Mean nearest-neighbour distance and density of states near the Fermi level across crystals that contain oxygen

Table of mean nearest-neighbour distance and density of states near the Fermi level for 11 crystals that contain oxygen. The calculations were done in VASP 6.6.1 with PBE.

```
crystal	structure	mean nearest-neighbour distance (Å)	DOS within 0.2 eV of the Fermi level (states/eV per atom)
Sm2TiAlO6	R-3	2.030	1.6
SrCo2O3	Cmmm	1.998	0.9
TaWCO	P3m1	2.049	0.8
RuSO	Cmmm	2.105	0.7
LaFeO3	cubic perovskite	2.094	0.5
TiAl3O6	R3	1.893	0.4
Ca2TiRuO6	P4/mmm	2.089	0.3
LiTi2GaO6	P4/mmm	2.069	0.3
BaSrNb2O6	P4/mmm	2.206	0.3
Ba2TiNbO6	Fm-3m	2.203	0.2
Ba2TaMnO6	P4/mmm	2.159	0.1
```

Of all crystals in the table, Sm2TiAlO6 has the highest density of states near the Fermi level (1.6 states/eV per atom) and Ba2TaMnO6 the lowest density of states near the Fermi level (0.1 states/eV per atom). In most cases the crystal with the larger mean nearest-neighbour distance has the lower density of states near the Fermi level. Not every pair follows it. For TaWCO the mean nearest-neighbour distance is 2.049 Å and for TiAl3O6 it is 1.893 Å, but the density of states near the Fermi level of TaWCO (0.8 states/eV per atom) is higher than that of TiAl3O6 (0.4 states/eV per atom). Likewise for RuSO and LiTi2GaO6: with 2.105 Å against 2.069 Å, RuSO has the larger mean nearest-neighbour distance, yet RuSO is the one whose density of states near the Fermi level is higher (0.7 states/eV per atom vs. 0.3 states/eV per atom). If we group the 3 crystals that contain barium on their own, their density of states near the Fermi level averages 0.2 states/eV per atom. The others average 0.7 states/eV per atom.